## Volumes per atom of crystals that contain germanium

For 10 crystals that contain germanium, the volumes per atom were calculated with PBEsol using SIESTA. The values are given below. No calculation is needed for the mean atomic mass, which is fixed by the formula of each crystal.

| crystal | structure | volume per atom (Å³) | mean atomic mass (u) |
|---|---|---|---|
| Ba2Si3Ge | C222_1 | 25.63 | 71.92 |
| Ca2TiGeAs4 | I-4 | 24.63 | 62.54 |
| Ge2SnSe3 | P-3m1 | 23.84 | 83.48 |
| MgGeP2 | Pna2_1 | 22.54 | 39.72 |
| Si3Ge4Sn2C | R3m | 22.20 | 62.42 |
| SiGe | zinc blende | 21.60 | 50.36 |
| Si2GeC | R3m | 15.98 | 35.20 |
| Pd2SiGe | Pmc2_1 | 15.37 | 78.39 |
| Co2NiPdGe4 | Pm | 13.72 | 71.69 |
| NiGe | Pnma | 13.21 | 65.66 |

When volume per atom is compared with mean atomic mass, no clear pattern is found for these crystals. The smallest volume per atom is obtained for NiGe (13.21 Å³) and the largest volume per atom for Ba2Si3Ge (25.63 Å³). Similar volume per atom does not mean similar mean atomic mass here: MgGeP2 and Si3Ge4Sn2C are at 22.54 Å³ and 22.20 Å³ in volume per atom, but at 39.72 u and 62.42 u in mean atomic mass.